This table covers 15 crystals of four elements and gives volume per atom and band gap for each. The values come from r2SCAN+rVV10 calculations run in the unnamed plane-wave code.

| crystal | volume per atom (Å³) | band gap (eV) |
|---|---|---|
| Li2TaNbO6 (C2) | 11.73 | 4.15 |
| Sr2TiSnO6 (I4/m) | 12.47 | 3.65 |
| ScAl3Ga2N6 (C2/m) | 9.13 | 3.41 |
| KZr2BiO6 (I-42m) | 13.63 | 2.81 |
| HfAl2PbO6 (P4/mmm) | 10.05 | 2.54 |
| ZrHfSi2O8 (Pmmm) | 10.41 | 2.43 |
| ZrHfTi2O8 (Pmmm) | 11.54 | 2.28 |
| SrAlGaSe4 (P4/nbm) | 26.48 | 2.26 |
| AlGaAg2S4 (I-42m) | 21.03 | 1.56 |
| Al2B2AsN3 (Pmm2) | 13.88 | 1.26 |
| Li2WPbO6 (P4/m) | 11.87 | 0.73 |
| AlGa4In3Sb8 (Pm) | 30.76 | 0.24 |
| InAu4Sn2Sb (I4/mmm) | 22.59 | 0.00 |
| TaWMoS6 (Cm) | 18.41 | 0.00 |
| W2Mo2Te7Se (Pm) | 25.52 | 0.00 |

The largest volume per atom belongs to AlGa4In3Sb8 (30.76 Å³), and the smallest volume per atom to ScAl3Ga2N6 (9.13 Å³). Volume per atom and band gap run in opposite directions, as a rule. A larger volume per atom mostly comes with a smaller band gap. Compare Sr2TiSnO6 with ZrHfSi2O8. The volume per atom is 12.47 Å³ for Sr2TiSnO6 and 10.41 Å³ for ZrHfSi2O8. The band gap is 3.65 eV and 2.43 eV. So Sr2TiSnO6 has the larger volume per atom and yet the larger band gap. Li2TaNbO6 and Li2WPbO6 match in volume per atom (11.73 Å³, 11.87 Å³) but not in band gap (4.15 eV, 0.73 eV). The 7 crystals that contain oxygen have a mean volume per atom of 11.67 Å³. The others average 20.98 Å³.